This table collects calculated volume per atom, transverse speed of sound and density for 6 crystals that contain erbium, obtained with SevenNet-0 as implemented in SevenNet.

| crystal | structure | volume per atom (Å³) | transverse speed of sound (km/s) | density (g/cm³) |
|---|---|---|---|---|
| LiErAg2 | P4/mmm | 21.002 | 1.54 | 7.71 |
| ErVC2 | R-3m | 11.787 | 3.15 | 8.53 |
| ErAgSn | half-Heusler | 25.347 | 1.46 | 8.60 |
| ErHgSn | half-Heusler | 27.162 | 0.69 | 9.92 |
| ErZrHf2 | Pmm2 | 24.301 | 0.93 | 10.51 |
| ErTaC2 | R-3m | 13.104 | 2.92 | 11.79 |

On the whole, the volume per atom runs against the transverse speed of sound, with a higher transverse speed of sound usually accompanied by a smaller volume per atom. One case against the tendency: ErAgSn, with a higher transverse speed of sound than ErZrHf2 (1.46 km/s against 0.93 km/s), has a volume per atom of 25.347 Å³, which is larger than the 24.301 Å³ of ErZrHf2. At 3.15 km/s, the transverse speed of sound of ErVC2 is the highest in the table, while ErHgSn has the lowest, 0.69 km/s.